Using SevenNet and SevenNet-0, the formation energy and shear modulus were calculated for 9 crystals of two elements, as listed in the table below.

```
crystal     structure  formation energy (eV/atom)  shear modulus (GPa)
Ta8C5            R-3m                     −0.6443                 93.7
HfN         rock salt                     −1.7845                 93.2
FeCo3            C2/m                     −0.0290                 53.5
Cu5Ir            C2/m                      0.0551                 48.1
CoMo2          I4/mcm                     −0.0339                 37.0
CaSe        rock salt                     −2.0315                 24.4
Fe2Ni    antifluorite                      0.4842                 21.2
Zr3Ga      Cu3Au type                     −0.3200                 14.4
InSb      zinc blende                     −0.1157                 12.7
```

The formation energy does not follow the shear modulus in any clear way here. With a shear modulus of 93.7 GPa, Ta8C5 is very close to HfN at 93.2 GPa. In formation energy, however, the two are well apart, at −0.6443 eV/atom and −1.7845 eV/atom. Of all the crystals listed, Fe2Ni comes out with the highest formation energy (0.4842 eV/atom), while CaSe has the lowest (−2.0315 eV/atom).